This page gives calculated minimum direct gap, density and mean nearest-neighbour distance for 15 crystals that contain oxygen. The calculations were done in SIESTA 5.4.2 at the WC level. The mean atomic mass in the table comes straight from the formula, not from the calculations.

| crystal | minimum direct gap (eV) | density (g/cm³) | mean nearest-neighbour distance (Å) | mean atomic mass (u) |
|---|---|---|---|---|
| NbBO4 (I4_1/amd) | 2.658 | 5.220 | 1.570 | 28 |
| MgSiO3 (R32) | 5.088 | 3.771 | 1.849 | 20 |
| Ba2TiPbO6 (Fm-3m) | 1.309 | 7.343 | 2.173 | 63 |
| NaNb2AgO6 (R3) | 1.831 | 5.672 | 2.015 | 41 |
| Ba2LaPO6 (Fm-3m) | 4.284 | 6.527 | 2.046 | 54 |
| BaZr2SnO6 (Pmm2) | 3.051 | 6.099 | 2.165 | 53 |
| PbZrO3 (R3m) | 2.855 | 7.920 | 2.125 | 69 |
| Mg3CdO4 (Cm) | 1.756 | 3.939 | 2.012 | 31 |
| LaTaO4 (Cmmm) | 2.634 | 7.250 | 2.050 | 64 |
| Sr2TiO4 (I4/mmm) | 2.140 | 5.055 | 2.102 | 41 |
| CaCrO4 (I4_1/amd) | 2.252 | 3.175 | 1.771 | 26 |
| SnSiO4 (I4_1/amd) | 1.756 | 5.345 | 1.723 | 35 |
| Zr2HfTiO8 (P-42m) | 3.360 | 6.900 | 1.995 | 45 |
| CuScO2 (R-3m) | 2.286 | 4.651 | 1.895 | 35 |
| ZrSi3O8 (R3m) | 4.896 | 2.079 | 1.649 | 25 |

The minimum direct gap ranges from 1.309 eV for Ba2TiPbO6 up to 5.088 eV for MgSiO3. The mean nearest-neighbour distance and the minimum direct gap show no obvious trend against each other in this set.